# Calculated electron affinity and band gap of films that contain sulfur

The following values of electron affinity and band gap were calculated for 11 films that contain sulfur with TPSS, using VASP 6.6.1. The calculations used structures previously relaxed with r2SCAN.

```
crystal         crystal structure    film  electron affinity (eV)  band gap (eV)
K2S(111)             antifluorite  17.0 Å                    0.84          2.327
Zn3SeS2(11-20)               P3m1   3.9 Å                    3.05          2.967
Pb2SeS(100)                P4/nmm   6.4 Å                    3.74          0.791
CdPbTeS(11-20)                R3m   8.4 Å                    3.56          1.339
ThSO(100)                  P4/nmm   9.8 Å                    2.91          1.972
Cd3SeS2(010)                 Imm2   6.3 Å                    3.95          1.701
CdPb2S3(100)                 Immm   4.0 Å                    2.81          2.042
CsCSN(100)                   Pnma   8.2 Å                    1.11          4.381
Mg2SeS(100)                  Pmmn   3.8 Å                    3.16          2.275
Pb5Se2S3(010)                Immm   6.1 Å                    2.80          1.603
BeS(10-10)               wurtzite  17.7 Å                    2.79          3.622
```

Where the band gap is larger, the electron affinity is usually smaller. The tendency does not hold for Mg2SeS(100) and Pb5Se2S3(010). Although Mg2SeS(100) has the larger band gap, 2.275 eV compared with 1.603 eV, its electron affinity of 3.16 eV is larger than the 2.80 eV of Pb5Se2S3(010). Averaged over the 5 crystals that contain selenium, the electron affinity is 3.34 eV, against 2.34 eV for the rest. Of the crystals listed, Cd3SeS2(010) has the largest electron affinity (3.95 eV) and K2S(111) the smallest electron affinity (0.84 eV).